# Computed formation energy and volume per atom for crystals of space group C2/c

I've put the formation energy and volume per atom of 6 crystals of space group C2/c into the table below. The figures come from PBE calculations run in VASP 6.6.1. The mean atomic masses come straight from the chemical formulae rather than from the calculations.

| crystal | formation energy (eV/atom) | mean atomic mass (u) | volume per atom (Å³) |
|---|---|---|---|
| HfTi2N3 | −1.724 | 53 | 10.38 |
| CaNiSi2O6 | −2.469 | 25 | 11.29 |
| SmNi2B2 | −0.517 | 58 | 12.53 |
| NiP2 | −0.382 | 40 | 14.88 |
| Ca4Co4Si3 | −0.333 | 44 | 17.92 |
| Tm2Cr3Ge4Sn | −0.218 | 90 | 18.38 |

The table suggests that the volume per atom tends to be larger in crystals whose formation energy is higher, at least as a rule. There are exceptions, such as HfTi2N3 compared with CaNiSi2O6. The formation energy is higher for HfTi2N3, at −1.724 eV/atom rather than −2.469 eV/atom, and yet the volume per atom is smaller, at 10.38 Å³ rather than 11.29 Å³. The volume per atom ranges from 10.38 Å³ for HfTi2N3 up to 18.38 Å³ for Tm2Cr3Ge4Sn.